### Calculated density, elastic constant C13 and longitudinal speed of sound of crystals that contain ruthenium

The table below lists the density, elastic constant C13 and longitudinal speed of sound of 13 crystals that contain ruthenium. All values were calculated with PET-OMat-S in UPET 0.3.1.

| crystal | structure | density (g/cm³) | C13 (GPa) | longitudinal speed of sound (km/s) |
|---|---|---|---|---|
| TaInCoRu | P4mm | 12.02 | 129.23 | 4.653 |
| Ta2CuRu | P4mm | 14.00 | 167.98 | 4.660 |
| Ti2Ta2NiRu5 | P4mm | 11.47 | 147.83 | 5.446 |
| Co2NiRu | P-6m2 | 9.81 | 114.39 | 5.804 |
| Ti2Al2Ni2CuRu | P4mm | 6.64 | 129.73 | 5.979 |
| RuWN | P4/nmm | 14.21 | 197.77 | 5.995 |
| TaRuN | P4/nmm | 13.45 | 158.93 | 6.097 |
| TiNiRuSi2 | I-4m2 | 6.22 | 137.10 | 6.403 |
| CoNi2RuSi8 | P4mm | 5.09 | 137.43 | 6.441 |
| Al6NiRu | P-6m2 | 4.43 | 49.18 | 6.471 |
| ZrHfRuN3 | P3m1 | 10.32 | 193.67 | 6.479 |
| Al2RhRu | P4/mmm | 7.94 | 126.75 | 6.567 |
| Al5Co4Ru | P4/mmm | 6.51 | 126.71 | 6.987 |

- The highest density in the table belongs to RuWN (14.21 g/cm³), and the lowest belongs to Al6NiRu (4.43 g/cm³).
- In most cases, a higher elastic constant C13 goes together with a higher density.
- One exception: CoNi2RuSi8 has a higher elastic constant C13 than Co2NiRu (137.43 GPa against 114.39 GPa), while the density of CoNi2RuSi8 is lower (5.09 g/cm³ against 9.81 g/cm³).
- Two crystals with nearly equal elastic constant C13 are TaInCoRu (129.23 GPa) and Al2RhRu (126.75 GPa). Their density still differs clearly: 12.02 g/cm³ for TaInCoRu, 7.94 g/cm³ for Al2RhRu.
- Averaged over the 4 crystals that contain tantalum, the density is 12.73 g/cm³, compared with 7.91 g/cm³ for the rest.